The substitution energy and change in volume per atom given here for 7 point defects in crystals that contain phosphorus are results of r2SCAN calculations carried out with the unnamed plane-wave code.

```
crystal     crystal structure                      defect  substitution energy (eV)  change in volume (%)
InP                 rock salt  Cl-doped, cell of 32 atoms                    −2.298                   1.2
Cu3PSe4                 I-42m  Sn-doped, cell of 40 atoms                    −1.023                   1.9
Ga2PN                    P3m1  Se-doped, cell of 36 atoms                     0.044                   1.5
Ti5Ni4P4                 I4/m  Pt-doped, cell of 26 atoms                     0.268                   2.0
Ti2AlPt2P                 R3m  Ir-doped, cell of 24 atoms                     0.321                  −0.3
AlIn5Sb2P4               P3m1  Sn-doped, cell of 36 atoms                     0.610                  −0.5
Pd5SnP                 P4/mmm  Ge-doped, cell of 28 atoms                     0.700                  −1.0
```

Among the crystals listed, the change in volume per atom is largest for Pt-doped Ti5Ni4P4 at 2.0 % and smallest for Ge-doped Pd5SnP at −1.0 %. Where the change in volume per atom is larger, the substitution energy is usually lower. This does not hold for Pt-doped Ti5Ni4P4 and Cl-doped InP. The change in volume per atom of Pt-doped Ti5Ni4P4 is larger, 2.0 % against 1.2 %, while its substitution energy is higher, 0.268 eV against −2.298 eV.

With atoms exchanged with the pure elements as reference, the energies of the neutral defects are given.